Elastic constant C44, elastic constant C13 and elastic constant C11 of crystals of space group P-3m1 that contain oxygen

The table lists elastic constant C44, elastic constant C13 and elastic constant C11 for 12 crystals of space group P-3m1 that contain oxygen, calculated with MACE-MPA-0 in MACE. The mean atomic mass is not a calculated result. It follows from the formula.

| crystal | C44 (GPa) | C13 (GPa) | mean atomic mass (u) | C11 (GPa) |
|---|---|---|---|---|
| W2MoO9 | 178.96 | 158.52 | 50.64 | 340.39 |
| HfAl2CdO6 | 78.17 | 139.74 | 44.09 | 205.57 |
| YScAl2O6 | 136.37 | 138.39 | 28.38 | 252.59 |
| Ba3ZrTi2O9 | 90.22 | 91.25 | 49.53 | 285.86 |
| ScGaCu2O4 | 25.57 | 89.39 | 38.22 | 184.91 |
| Gd2SeO2 | 64.37 | 75.85 | 85.09 | 174.12 |
| ScInAg2O4 | 13.20 | 66.77 | 54.94 | 164.11 |
| Mg2GeO4 | 57.27 | 56.80 | 26.46 | 159.91 |
| Rb3Cr2AgO8 | 5.11 | 13.54 | 42.59 | 34.38 |
| KAg3O2 | 5.71 | 10.01 | 65.78 | 37.32 |
| RbAg3O2 | 0.56 | 4.37 | 73.51 | 30.46 |
| CsAg3O2 | 1.53 | 3.70 | 81.42 | 26.60 |

- The elastic constant C44 and the elastic constant C11 tend to rise together: a higher elastic constant C44 mostly comes with a higher elastic constant C11.
- The trend fails for YScAl2O6 against Ba3ZrTi2O9. Elastic constant C44: 136.37 GPa and 90.22 GPa. Elastic constant C11: 252.59 GPa and 285.86 GPa. So YScAl2O6 has the higher elastic constant C44, yet its elastic constant C11 is lower.
- Among the 5 crystals that contain silver, the mean elastic constant C44 is 5.22 GPa. Among the others it is 90.13 GPa.